**Computed data for films that contain titanium: density of states near the Fermi level and work function**

All values in the table were calculated with PBEsol in Quantum ESPRESSO 7.5 and give the density of states near the Fermi level and work function of 10 films that contain titanium. The structures had been relaxed with PBE before these calculations.

```
crystal        crystal structure                     film  DOS within 0.2 eV of the Fermi level (states/eV per atom)  work function (eV)
HfTiN2(010)                 Pmmn                    8.8 Å                                                        0.4                2.49
Ti2H3Br(111)                   –  10 Å, Br at the surface                                                        0.5                3.42
TiCu(11-20)              WC type                    4.1 Å                                                        1.3                3.71
TiTaV3(110)                    –   8 Å, Ti at the surface                                                        1.5                3.78
Ti2H3Cl(111)                   –  10 Å, Cl at the surface                                                        0.5                3.87
Ti9Nb2(10-10)                  –  14 Å, Nb at the surface                                                        1.3                3.91
Ti2Nb3C5(001)                  –  11 Å, Ti at the surface                                                        0.4                4.02
TiSiGe(001)                 C2/c                   10.9 Å                                                        0.7                4.03
Ti9Mo2(10-10)                  –  14 Å, Mo at the surface                                                        1.3                4.36
TiAl4(100)                     –  11 Å, Al at the surface                                                        0.6                4.48
```

The work function and the density of states near the Fermi level show no clear relation in this table.